### Calculated band gap, minimum optical phonon frequency and isotopically pure lattice thermal conductivity at 300 K of crystals of space group Imm2 that contain phosphorus

The table below collects the band gap, minimum optical phonon frequency and isotopically pure lattice thermal conductivity at 300 K of 9 crystals of space group Imm2 that contain phosphorus, all of which were calculated with PBEsol in VASP.

```
crystal    band gap (eV)  min. optical phonon at Γ (cm⁻¹)  lattice thermal conductivity at 300 K, single isotopes (W/(m K))
Ga3SbP2            0.643                            63.95                                                              26.5
Al2GaP3            1.460                           111.90                                                              39.7
AlGa2P2N           0.352                            89.52                                                              28.0
GaInBP3            0.259                            66.41                                                              23.7
P3N5               2.542                           249.99                                                              85.6
B3SbP2             0.461                           171.93                                                             156.2
AgSi2P3            0.000                            49.34                                                              12.5
Al2InSbP2          0.244                            56.73                                                              19.2
Al3SbP2            0.582                            80.94                                                              28.1
```

As a rough tendency, rather than a strict rule, the band gap is larger for those crystals whose isotopically pure lattice thermal conductivity at 300 K is higher. An exception can be seen in B3SbP2 compared with Ga3SbP2, since B3SbP2 has a higher isotopically pure lattice thermal conductivity at 300 K (156.2 W/(m K) as opposed to 26.5 W/(m K)) but a smaller band gap (0.461 eV as opposed to 0.643 eV). Within this set, P3N5 has the largest band gap, at 2.542 eV, whereas AgSi2P3 has the smallest band gap, at 0.000 eV.